**Computed formation energies for crystals of space group P-62m**

This brief covers 9 crystals of space group P-62m. Their formation energies, as listed in the table, were calculated with PBEsol in VASP. The mean atomic mass requires no calculation beyond the formula and is given for reference.

\begin{tabular}{lrr}
\hline
crystal & mean atomic mass (u) & formation energy (eV/atom) \\
\hline
Ta2NbC3 & 81.81 & -0.2349 \\
Pd2Ge & 95.16 & -0.5766 \\
Mg10ZnPb & 42.97 & -0.0122 \\
CaHgBi & 149.88 & -0.5359 \\
ZrRuP & 74.42 & -1.1982 \\
Hf3Sn3O2 & 115.45 & -1.3056 \\
ScRuB & 52.28 & -0.5428 \\
Zr6SiSnB & 78.33 & -0.5928 \\
LiS & 19.50 & -0.9489 \\
\hline
\end{tabular}

For these crystals, formation energy and mean atomic mass vary largely independently of one another. Among the crystals listed, Mg10ZnPb has the highest formation energy (-0.0122 eV/atom) and Hf3Sn3O2 the lowest (-1.3056 eV/atom).